Table of density, mean nearest-neighbour distance and formation energy for crystals of space group Fm-3m that contain fluorine

The values in the table are computed ones: the density, mean nearest-neighbour distance and formation energy of 7 crystals of space group Fm-3m that contain fluorine, from SevenNet-0+D3(BJ) runs in SevenNet.

```
crystal	density (g/cm³)	mean nearest-neighbour distance (Å)	formation energy (eV/atom)
BiF3	9.507	2.47	-2.23
Cs2InAgF6	5.225	2.37	-2.40
Cs2PdF6	4.445	2.23	-2.12
Rb2PdF6	4.101	2.19	-2.11
K2PdF6	3.464	2.17	-2.10
Na2PdF6	3.588	2.13	-1.91
NaLi7F8	2.695	2.02	-2.95
```

Sorted from the highest formation energy to the lowest formation energy, the list starts with Na2PdF6 at -1.91 eV/atom and ends with NaLi7F8 at -2.95 eV/atom. For this set of crystals there is no obvious connection between the formation energy and the mean nearest-neighbour distance. The formation energy falls step by step in the series Na2PdF6 -1.91 eV/atom, K2PdF6 -2.10 eV/atom, Rb2PdF6 -2.11 eV/atom, Cs2PdF6 -2.12 eV/atom, where only one element changes, each time to the one below it in the same group.